# Results for crystals of space group P-6m2 that contain selenium: minimum direct gaps

For 6 crystals of space group P-6m2 that contain selenium, the minimum direct gaps were calculated with r2SCAN using the unnamed code and are given below. Before the calculations, each crystal structure was relaxed with PBE+D3(BJ). The mean atomic mass requires no calculation, as the formula determines it.

```json
[
  {"crystal": "Al2SeS", "minimum direct gap (eV)": 2.71, "mean atomic mass (u)": 41.25},
  {"crystal": "Ga2SeS", "minimum direct gap (eV)": 1.56, "mean atomic mass (u)": 62.62},
  {"crystal": "MoSeS", "minimum direct gap (eV)": 1.53, "mean atomic mass (u)": 68.99},
  {"crystal": "In2SeS", "minimum direct gap (eV)": 0.91, "mean atomic mass (u)": 85.17},
  {"crystal": "WMoSe4", "minimum direct gap (eV)": 1.43, "mean atomic mass (u)": 99.28},
  {"crystal": "W3MoSe8", "minimum direct gap (eV)": 1.38, "mean atomic mass (u)": 106.60}
]
```

In most cases, the minimum direct gap is smaller where the mean atomic mass is higher. WMoSe4 departs from this trend: its mean atomic mass of 99.28 u exceeds the 85.17 u of In2SeS, yet its minimum direct gap of 1.43 eV is larger than the 0.91 eV of In2SeS.